Young's modulus, transverse speed of sound and elastic constant C11 across crystals that contain titanium

Here are 14 crystals that contain titanium. We calculated their Young's modulus, transverse speed of sound and elastic constant C11 with PET-MAD-S 1.6, using UPET 0.3.1.

| crystal | structure | Young's modulus (GPa) | transverse speed of sound (km/s) | C11 (GPa) |
|---|---|---|---|---|
| TiTa2Nb3N6 | P3m1 | 511.31 | 4.7 | 532 |
| TiC | rock salt | 430.15 | 6.1 | 501 |
| Ti2NbCN2 | I4/mmm | 400.07 | 5.1 | 462 |
| Ti2Ta2VC5 | R-3m | 390.27 | 4.2 | 441 |
| TiP | rock salt | 187.62 | 4.2 | 315 |
| Ti3Ru2W | P4/mmm | 205.06 | 2.8 | 314 |
| Ti3Al2RuN2 | P3m1 | 253.60 | 4.5 | 255 |
| TiAgRu2 | P4/mmm | 146.25 | 2.3 | 253 |
| Ti4GeC3 | P-43m | 57.26 | 2.2 | 178 |
| TiAl2Ag | P4/mmm | 106.75 | 2.8 | 172 |
| TiAl2Rh | P-6m2 | 142.21 | 3.1 | 166 |
| Zr2TiIn | P4/mmm | 88.53 | 2.2 | 142 |
| TiAl5 | P-3m1 | 63.87 | 2.7 | 121 |
| ScTi5 | P-62m | 66.24 | 2.4 | 120 |

Now compare the elastic constant C11 with the Young's modulus. A higher elastic constant C11 mostly comes with a higher Young's modulus. The trend isn't perfect. Compare Ti4GeC3 with Zr2TiIn. Elastic constant C11: 178 GPa and 142 GPa. Young's modulus: 57.26 GPa and 88.53 GPa. So Ti4GeC3 has the higher elastic constant C11, but its Young's modulus is lower. For the elastic constant C11, the two ends are TiTa2Nb3N6 at 532 GPa and ScTi5 at 120 GPa.